For 6 crystals of space group Fd-3m, the band gaps were determined by calculation. The method was PBE and the code was FLEUR. All structures had been optimised with LDA before the present calculations. Unlike the other columns, the mean atomic mass is determined by the formula and not by calculation.

| crystal | band gap (eV) | mean atomic mass (u) |
|---|---|---|
| PtTe2 | 0.0 | 150.09 |
| SnTe2 | 0.0 | 124.64 |
| SnSe2 | 0.2 | 92.22 |
| SnS2 | 1.1 | 60.94 |
| SnO2 | 1.9 | 50.24 |
| TiO2 | 3.4 | 26.62 |

A monotonic decrease in the band gap is found for SnO2 1.9 eV, SnS2 1.1 eV, SnSe2 0.2 eV, SnTe2 0.0 eV, whose members differ by one element from the same group. The mean atomic mass and the band gap broadly move in opposite directions: where the former is higher, the latter is usually smaller.

Band gaps from PBE are usually underestimated in comparison with measurement.